## Table of volume per atom, density of states near the Fermi level and formation energy for crystals that contain hafnium

Here you find calculated volume per atom, density of states near the Fermi level and formation energy for 18 crystals that contain hafnium. The method is rev-vdW-DF2, and the program is VASP. The mean atomic mass is taken from the formula. It is not a result of the calculations.

```
crystal	mean atomic mass (u)	volume per atom (Å³)	DOS within 0.2 eV of the Fermi level (states/eV per atom)	formation energy (eV/atom)
HfTe2 (P6_3/mmc)	145	30.33	0.29	-0.6804
Hf2TiTe6 (C2/m)	130	28.77	0.36	-0.7772
HfPbAsN (P3m1)	119	21.89	0.37	-0.5536
HfNbTe3S (P3m1)	114	26.27	0.64	-0.7655
HfTaTe2S2 (P2/m)	113	24.16	0.48	-0.9950
Hf2GaC (P6_3/mmc)	110	16.15	0.30	-0.8268
Hf2TaSe4S2 (P3m1)	102	22.79	0.33	-1.2569
HfPdSe4 (P2/m)	100	22.67	0.27	-0.7414
HfVPtSe6 (P3m1)	100	22.16	0.35	-0.7698
HfMoSnSe6 (P3m1)	96	23.66	0.25	-0.6370
HfWS4 (P3m1)	82	20.03	0.28	-1.1216
HfWS4 (C2/m)	82	19.46	0.50	-1.1259
HfTiC (R3m)	79	14.55	0.60	-0.6935
ZrHfTaS6 (Cm)	71	20.98	0.32	-1.5151
HfH2 (I4/mmm)	60	8.60	0.17	-0.5133
HfSiC2 (P-6m2)	58	13.06	0.19	0.3785
Hf2Si3GeC4 (R3m)	56	13.65	0.17	-0.0744
HfV3Si4 (Pm)	55	14.15	0.77	-0.4401
```

The volume per atom is largest for HfTe2 (30.33 Å³) and smallest for HfH2 (8.60 Å³). As a rule, a larger volume per atom comes with a higher mean atomic mass. There may be exceptions. Take HfMoSnSe6 and HfPbAsN. The volume per atom of HfMoSnSe6 is larger (23.66 Å³ vs. 21.89 Å³), but its mean atomic mass is lower (96 u vs. 119 u). This goes against the trend.